Calculated electron affinity and ionisation energy for 11 films with (001) faces are given in the table. The calculations used LDA as implemented in VASP 6.6.1. Before these calculations, the structures were relaxed with a different method, PBEsol.

```
crystal         crystal structure                    film  electron affinity (eV)  ionisation energy (eV)
CaF2(001)                    Pnma                   7.0 Å                   1.607                   8.431
HfO2(001)                       –  10 Å, O at the surface                   4.081                   7.630
ThS2(001)                    Pnma                   8.6 Å                   4.088                   6.884
PbI2(001)                  rutile                   4.7 Å                   3.841                   6.299
Na4SnS4(001)              P-42_1c                  10.4 Å                   4.110                   6.093
Si3Ge2(001)                  C2/m         5.3 Å, H-capped                   3.290                   5.386
Si(001)                      C2/m         4.7 Å, H-capped                   3.640                   5.364
Ir2SbAsS2(001)               P2_1                  17.7 Å                   4.811                   5.196
RbFeS2(001)                  C2/c                   9.5 Å                   4.614                   4.715
YInN2(001)               I4_1/amd                  11.6 Å                   4.045                   4.099
CaMgSi(001)                  Pnma                  16.5 Å                   2.708                   2.778
```

Comparing the electron affinity with the ionisation energy across the table, no consistent relation emerges. With electron affinities of 4.088 eV and 4.045 eV, ThS2(001) and YInN2(001) hardly differ in this respect, whereas their ionisation energies of 6.884 eV and 4.099 eV do.